**Debye temperatures of crystals that contain hafnium**

The table lists Debye temperatures for 19 crystals that contain hafnium, calculated with r2SCAN in VASP 6.6.1. The mean atomic mass in the table comes from the formula of each crystal rather than from the calculations.

```
crystal,elastic Debye temperature (K),mean atomic mass (u)
HfTi3N4 (Pm-3m),756.1,47.3
HfTiC2 (P4/mmm),668.0,62.6
HfSiGeSnO8 (Pmmm),625.7,43.8
HfGeO4 (P-42_1m),588.8,52.5
Hf3TiN4 (Pm-3m),574.0,79.9
Hf2SiSnO8 (Pmmm),555.8,52.6
ZrHfSi4 (P-1),508.3,63.7
BaCaHf2O6 (Pmm2),468.4,63.0
Zr2HfAlN (Cmcm),456.9,80.4
HfAl3 (Cu3Au type),434.6,64.9
ZrHfO4 (I4_1/a),429.6,55.6
HfN (zinc blende),398.1,96.2
Hf3AlN (Cmcm),397.5,115.3
HfAl (P4/mmm),345.4,102.7
HfW2 (cubic Laves),315.6,182.1
HfH2 (I4/mmm),244.8,60.2
HfTiBr6 (Fm-3m),223.2,88.2
HfWSi (P3m1),215.2,130.1
HfBeAg2S4 (I-42m),203.5,66.4
```

There is a general tendency for a higher mean atomic mass to go with a lower Debye temperature. The tendency does not hold for Zr2HfAlN and HfH2. Although the mean atomic mass of Zr2HfAlN is higher (80.4 u compared with 60.2 u), its Debye temperature of 456.9 K is higher than the 244.8 K of HfH2. The same kind of deviation appears for Hf3TiN4 and ZrHfO4. With 79.9 u, Hf3TiN4 has the higher mean atomic mass of the two (against 55.6 u for ZrHfO4), and yet its Debye temperature of 574.0 K is higher than the value of 429.6 K for ZrHfO4. Among these crystals, HfTi3N4 has the highest Debye temperature, 756.1 K, and HfBeAg2S4 has the lowest, 203.5 K. Of the crystals in the table, 4 contain titanium. Their mean Debye temperature is 555.3 K, against 412.5 K for the others.